## Table of density, minimum direct gap and volume per atom for crystals that contain aluminium

Calculations with r2SCAN in VASP 6.6.1 give the density, minimum direct gap and volume per atom of the 13 crystals that contain aluminium shown in the table.

```
crystal	structure	density (g/cm³)	minimum direct gap (eV)	volume per atom (Å³)
Al4SbP2N	P-4m2	3.33	0.488	19.073
AlBN2	Pmn2_1	3.41	5.170	8.017
AlGa3P4	P-43m	3.67	1.946	20.343
AlN	WC type	3.89	2.326	8.757
AlBAs2	P3m1	4.28	0.547	18.215
Al3InN4	Pm	4.51	2.619	11.587
AlGa2InAs4	P-42m	5.00	0.923	24.135
Al3InO6	R3	5.14	4.558	9.421
AlIn3Sb4	Amm2	5.29	0.435	33.683
YAlO3	R-3c	5.40	5.707	10.088
HgAl2Se4	spinel	5.87	0.933	23.072
TaAlO4	P2/c	7.48	4.404	10.057
Hf2TaAlO8	I-4	9.20	4.173	10.425
```

In general, the larger the minimum direct gap, the smaller the volume per atom, although the trend is not strict. The trend does not hold for every pair. YAlO3 has the larger minimum direct gap (5.707 eV against 2.326 eV), yet its volume per atom is larger than that of AlN (10.088 Å³ against 8.757 Å³). Another counterexample follows from the values for AlGa3P4 and AlBAs2. The minimum direct gap is 1.946 eV for AlGa3P4 and 0.547 eV for AlBAs2, and the volume per atom is 20.343 Å³ for AlGa3P4 and 18.215 Å³ for AlBAs2, so AlGa3P4 has the larger minimum direct gap but its volume per atom is larger.